This table holds calculated values of the minimum direct gap and effective hole mass for 7 crystals that contain calcium. The calculations were done in the unnamed code at the r2SCAN level. The crystal structures used here had been relaxed beforehand with PBEsol. We should keep in mind that the mean atomic mass comes from the formula alone, not from the calculations.

```
crystal               mean atomic mass (u)  minimum direct gap (eV)  hole mass (mₑ)
SrCa2F6 (P-3m1)                      31.31                      8.0             2.5
Ca2ClF3 (R3m)                        28.77                      6.7             1.9
SrCaZr2O6 (I-42m)                    40.61                      4.4             1.0
BaCaZr2O6 (Pm)                       45.59                      4.1             1.7
BaCaTi2O6 (Pm)                       36.91                      2.7             1.2
Ba2Ca3As2O2 (I4/mmm)                 64.08                      1.5             0.9
SrCaPt3O8 (R3m)                      64.69                      1.3             2.6
```

For the effective hole mass, the two extremes are SrCaPt3O8, at 2.6 mₑ, and Ba2Ca3As2O2, at 0.9 mₑ. We find no clear connection between the effective hole mass and the minimum direct gap in these crystals. Averaged over the 3 crystals that contain barium, the effective hole mass is 1.3 mₑ, compared with 2.0 mₑ for the remaining crystals.